# Table of elastic constant C13, minimum optical phonon frequency and elastic constant C11 for crystals that contain gallium

Using UPET with PET-OMat-S, the elastic constant C13, minimum optical phonon frequency and elastic constant C11 were computed for 13 crystals that contain gallium. The table below summarises the results.

```
crystal       structure  C13 (GPa)  min. optical phonon at Γ (cm⁻¹)  C11 (GPa)
Sc2Ga2InN5          R3m       88.6                            72.07     349.98
GaTlCo4Re2         R-3m      123.9                            83.84     313.56
Ti6AlGaC2        P4/mmm       74.8                           148.66     297.77
Ti4ZnGaC2         P-6m2       54.5                            76.90     264.19
TaGaSi           P3_212       92.1                            85.93     261.44
Zn2Ga2C3            R3m       84.7                            78.64     184.09
HfMn6Ga6         P6/mmm       49.6                            63.65     182.71
TiMn2Ga5         I4/mmm       77.2                           102.17     167.88
GaCuS2           P4/mmm       58.0                            51.15     135.83
AlGa6As4P3          R3m       30.9                            36.28     128.50
GaCuS2            I-42d       61.1                            75.89     104.33
Al2Ga3Bi2Sb3        R3m       18.6                            28.67      77.40
Ga4InSb3N2          R3m       38.0                            19.95      52.09
```

The elastic constant C11 ranged from 52.09 GPa for Ga4InSb3N2 to 349.98 GPa for Sc2Ga2InN5. The table showed a tendency for the elastic constant C11 to be higher in crystals where the elastic constant C13 was higher. Compared with Ti4ZnGaC2, TiMn2Ga5 had a higher elastic constant C13, 77.2 GPa against 54.5 GPa, and yet a lower elastic constant C11, 167.88 GPa against 264.19 GPa, contrary to the tendency.

Calculations of this type could not tell whether each of the crystals was possible to make, and a number of them existed only on paper.